Computed mean nearest-neighbour distance, ionisation energy and surface energy of films that contain cadmium

This entry collects the mean nearest-neighbour distance, ionisation energy and surface energy of 11 films that contain cadmium. All values come from r2SCAN calculations run in the unnamed plane-wave code.

```
crystal             crystal structure    film  mean nearest-neighbour distance (Å)  ionisation energy (eV)  surface energy (J/m²)
CdSO4(100)                     Pmn2_1   6.5 Å                               1.6011                   7.946                  0.473
Mg2ZnCdO4(010)                   Amm2  16.0 Å                               1.9657                   5.816                  1.026
MgZn2Cd3O6(10-10)                P31m  10.1 Å                               1.9842                   5.937                  0.812
Cd2Ag3BiO6(010)                  C2/m   5.1 Å                               2.0923                   5.154                  0.662
Zn2Cd2SeS3(11-20)                 R3m   6.0 Å                               2.3742                   6.072                  0.468
Mg2Zn2CdTe5(010)                 Imm2   4.4 Å                               2.6532                   5.791                  0.279
Cd4PbS5(010)                     C2/m   5.8 Å                               2.6618                   4.887                  0.805
MgZn2Cd2Te5(11-20)                R3m   6.7 Å                               2.6781                   5.573                  0.306
CdSn4Se5(100)                    I4/m  18.6 Å                               2.7384                   4.433                  0.236
CdTe(11-20)                  wurtzite  11.7 Å                               2.7959                   5.625                  0.238
Ba2CdAs2(100)                  Cmc2_1   9.1 Å                               2.8656                   3.435                  0.784
```

At 7.946 eV, the ionisation energy of CdSO4(100) is the highest listed, whereas that of Ba2CdAs2(100), at 3.435 eV, is the lowest. On the whole, the ionisation energy runs against the mean nearest-neighbour distance. Where the mean nearest-neighbour distance is larger, the ionisation energy is usually lower.

Among the crystals that break the pattern are CdTe(11-20) and Cd4PbS5(010), where a larger mean nearest-neighbour distance for CdTe(11-20) (2.7959 Å against 2.6618 Å) goes with a higher ionisation energy (5.625 eV against 4.887 eV). The 4 crystals that contain oxygen have a mean ionisation energy of 6.213 eV, while the remaining ones average 5.117 eV.